## Table of densities of states near the Fermi level for crystals that contain oxygen

Below are the densities of states near the Fermi level of 9 crystals that contain oxygen. The calculations used LDA as implemented in VASP. Structure relaxation was done separately, with PBE+D3(BJ), before these runs. Unlike the other columns, the mean atomic mass is fixed by the formula alone.

```
crystal,DOS within 0.2 eV of the Fermi level (states/eV per atom),mean atomic mass (u)
SnO (P4/nmm),0.037,67
Sr2CuI2O2 (I4/mmm),0.173,75
SiSn2O2 (I-4m2),0.350,60
ZnCu3O4 (I4mm),0.388,40
TaNbO4 (Cm),0.557,56
VO2 (CdI2 type),0.604,28
AgO2 (Cmcm),0.686,47
CuO2 (Cmcm),0.779,32
Nb2SeO3 (P3m1),1.004,52
```

Compared pair by pair, the crystal whose density of states near the Fermi level is higher usually has the lower mean atomic mass. Nb2SeO3 and VO2 run counter to this tendency. The density of states near the Fermi level of Nb2SeO3 (1.004 states/eV per atom) exceeds that of VO2 (0.604 states/eV per atom), whereas the mean atomic mass of Nb2SeO3 (52 u) is higher than that of VO2 (28 u). Nb2SeO3 has the highest density of states near the Fermi level in the table, 1.004 states/eV per atom, and SnO has the lowest density of states near the Fermi level, 0.037 states/eV per atom.